### Crystals that contain copper: density of states near the Fermi level and Fermi velocity

Density of states near the Fermi level and Fermi velocity were calculated for 12 crystals that contain copper with LDA (VWN) in FLEUR MaX-R8.1 and are collected below. Crystal structures were relaxed with PBEsol before these calculations. Note on mean atomic mass: derived from the formula only.

| crystal | structure | mean atomic mass (u) | DOS within 0.2 eV of the Fermi level (states/eV per atom) | mean Fermi velocity (×10⁵ m/s) |
|---|---|---|---|---|
| AlCu | P4/mmm | 45.26 | 0.29 | 8.6 |
| ZnCuS2 | C2/m | 48.26 | 0.32 | 5.9 |
| AlNiCu | I4mm | 49.74 | 0.44 | 6.6 |
| ScCu | Cmcm | 54.25 | 0.83 | 2.6 |
| Al2CuAg | Pmm2 | 56.34 | 0.25 | 8.4 |
| Zn2NiCu | Pmmm | 63.25 | 0.40 | 6.8 |
| TiInCu2 | Heusler | 72.44 | 0.48 | 4.4 |
| Al2CuIr | P4/mmm | 77.43 | 0.27 | 7.3 |
| HfInCu2 | Heusler | 105.10 | 0.32 | 7.4 |
| TiCuPtW | P4mm | 122.58 | 1.10 | 2.0 |
| CuAuSn2 | P-3m1 | 124.48 | 0.32 | 11.3 |
| CuIr | P-3m1 | 127.88 | 0.86 | 4.1 |

The highest Fermi velocity belongs to CuAuSn2 (11.3 ×10⁵ m/s) and the lowest to TiCuPtW (2.0 ×10⁵ m/s). In most rows a higher density of states near the Fermi level goes with a lower Fermi velocity. Counterexample: density of states near the Fermi level of CuAuSn2 is higher than that of Al2CuIr (0.32 states/eV per atom, 0.27 states/eV per atom), yet the Fermi velocity of CuAuSn2 is higher (11.3 ×10⁵ m/s, 7.3 ×10⁵ m/s).